Calculated distance to the site's neighbours, change in volume per atom and substitution energy are given here for 9 point defects in crystals that contain titanium. The method is r2SCAN, and the program is the unnamed code.

```
crystal     crystal structure                      defect  mean distance to neighbours (Å)  change in volume (%)  substitution energy (eV)
Hf3Ti3C2N4                 Cm  Zr-doped, cell of 36 atoms                           2.2563                  1.31                    −0.014
TiAlCu2               Heusler  Hf-doped, cell of 32 atoms                           2.6605                  1.21                     0.000
Ti2NiPtSi2             Pmn2_1  Pd-doped, cell of 24 atoms                           2.7037                 −0.08                     0.684
TiO2                   P3_121   F-doped, cell of 27 atoms                           1.9411                  0.92                     0.745
Ti5Si3               P6_3/mcm  Sb-doped, cell of 48 atoms                           2.8073                  1.25                     0.895
Ti2Sn                P6_3/mmc  Bi-doped, cell of 36 atoms                           2.9621                  0.52                     0.939
Ti2N                 I4_1/amd   C-doped, cell of 30 atoms                           2.0806                  0.63                     2.004
NaTiO2                    R3m  Co-doped, cell of 28 atoms                           2.1888                  0.84                     2.158
TiZnO3                    R3c  Bi-doped, cell of 40 atoms                           2.1406                  3.34                     7.862
```

The change in volume per atom ranges from −0.08 % for Pd-doped Ti2NiPtSi2 to 3.34 % for Bi-doped TiZnO3. Sorting the table by the change in volume per atom does not bring the distances to the site's neighbours into any clear order. The mean change in volume per atom is 1.70 % for crystals that contain oxygen. There are 3 of them. The remaining crystals average 0.81 %.